## On the gap between filled and empty levels and maximum atomic spin moment of point defects in crystals that contain germanium

The following table holds calculated gap between filled and empty levels and maximum atomic spin moment for 6 point defects in crystals that contain germanium. The calculations used PBEsol+D3(BJ) and were run in SIESTA. The crystal structures had been relaxed beforehand with PBE.

```
crystal    crystal structure                                                                 defect  gap between filled and empty levels (eV)  max. spin moment of an atom (μB)
MgZnGe2O6                 R3                      Mg-on-Ge antisite (site 2 of 2), cell of 40 atoms                                     0.028                               0.2
Mg2SiGeN4                 Pc                                             Bi-doped, cell of 32 atoms                                     0.091                               0.3
Si5GeN8                   Pm                                              S-doped, cell of 28 atoms                                     0.111                               0.5
GeSnO4                  Cmmm                                              N-doped, cell of 24 atoms                                     0.406                               0.7
Ge2SiN4               P2_1/m                                              C-doped, cell of 28 atoms                                     0.292                               0.7
SiGeN2O                   Cm  Ge vacancy, −1.5% biaxial strain in the (001) plane, cell of 34 atoms                                     0.323                               0.8
```

As a tendency, the gap between filled and empty levels is larger in those crystals whose maximum atomic spin moment is larger. The Ge vacancy in SiGeN2O and N-doped GeSnO4 depart from this pattern. The maximum atomic spin moment is larger for the Ge vacancy in SiGeN2O (0.8 μB) than for N-doped GeSnO4 (0.7 μB), yet the gap between filled and empty levels of the Ge vacancy in SiGeN2O, at 0.323 eV, is smaller than the 0.406 eV found for N-doped GeSnO4.